**Crystals of space group R3m, calculated elastic constant C44 and transverse speed of sound**

For 14 crystals of space group R3m, elastic constant C44 and transverse speed of sound were calculated with PET-OMat-S using UPET 0.3.1. The results are tabulated below.

```
crystal,C44 (GPa),transverse speed of sound (km/s)
ZrNbSiB,112,3.537
TaNb3Co8,105,3.330
Ta3Mn3Al2,61,2.257
Al2CoCu2,57,2.822
AlGa4P4N,43,3.450
Ga5Sb2P3,31,2.683
Li2V3MnO8,29,2.959
VGaGeC,28,2.105
Al3GaSb3As,27,2.635
ZnCd4Te4Se,13,1.627
AuSnTeSe,12,1.256
CdCuS2,12,1.772
Mg2TeSe,11,1.949
CrCdS2,7,1.444
```

In most cases, the transverse speed of sound increases as the elastic constant C44 does. Against this tendency, Ta3Mn3Al2 has a higher elastic constant C44 than Li2V3MnO8 (61 GPa against 29 GPa) and still a lower transverse speed of sound (2.257 km/s against 2.959 km/s). Calculations of this kind do not show whether all of these crystals can be made, and some exist only on paper.